**Results for crystals that contain tellurium: Debye temperature and mean nearest-neighbour distance**

The following table holds results for 15 crystals that contain tellurium, namely their Debye temperature and mean nearest-neighbour distance. These were computed with MACE-MPA-0 in MACE. The mean atomic mass follows from the formula of each crystal, so it is known before any calculation is run.

<table>
<tr><th>crystal</th><th>structure</th><th>mean atomic mass (u)</th><th>elastic Debye temperature (K)</th><th>mean nearest-neighbour distance (Å)</th></tr>
<tr><td>ZnTe2O5</td><td>Pbcn</td><td>50</td><td>285.85</td><td>1.940</td></tr>
<tr><td>Mg5ZnTeSe3S2</td><td>Pm</td><td>51</td><td>261.11</td><td>2.519</td></tr>
<tr><td>BaTeO4</td><td>I4_1/a</td><td>55</td><td>279.41</td><td>2.010</td></tr>
<tr><td>Zn6TeS5</td><td>P3m1</td><td>57</td><td>292.41</td><td>2.376</td></tr>
<tr><td>Fe2TeSeS2</td><td>Pm</td><td>64</td><td>406.25</td><td>2.304</td></tr>
<tr><td>Zn2Be3CdTe3Se3</td><td>P31m</td><td>74</td><td>271.91</td><td>2.391</td></tr>
<tr><td>Zn6Te5Se</td><td>P31m</td><td>92</td><td>217.35</td><td>2.606</td></tr>
<tr><td>TiZnCu2Te4</td><td>Aem2</td><td>94</td><td>158.80</td><td>2.603</td></tr>
<tr><td>ZnTe</td><td>rock salt</td><td>96</td><td>209.99</td><td>2.880</td></tr>
<tr><td>Cu4SiSnTe6</td><td>Cm</td><td>97</td><td>197.08</td><td>2.598</td></tr>
<tr><td>CdCu2GeTe4</td><td>Ama2</td><td>103</td><td>151.82</td><td>2.623</td></tr>
<tr><td>MnPbTe2</td><td>C2/m</td><td>129</td><td>174.03</td><td>3.026</td></tr>
<tr><td>BeSnPb2Te4</td><td>P2/m</td><td>132</td><td>150.28</td><td>2.904</td></tr>
<tr><td>Ta3Te4</td><td>P6_3/m</td><td>150</td><td>209.18</td><td>2.803</td></tr>
<tr><td>Hg3Te2Se</td><td>P3m1</td><td>156</td><td>141.00</td><td>2.802</td></tr>
</table>

At 406.25 K, the Debye temperature of Fe2TeSeS2 is the highest in this set, while Hg3Te2Se has the lowest Debye temperature, 141.00 K. The mean atomic mass mostly runs against the Debye temperature, so that a higher Debye temperature tends to come with a lower mean atomic mass. Mg5ZnTeSe3S2 and Fe2TeSeS2 are one counterexample. The Debye temperature of Fe2TeSeS2 (406.25 K) is higher than that of Mg5ZnTeSe3S2 (261.11 K), but the mean atomic mass of Fe2TeSeS2 (64 u) is higher than that of Mg5ZnTeSe3S2 (51 u).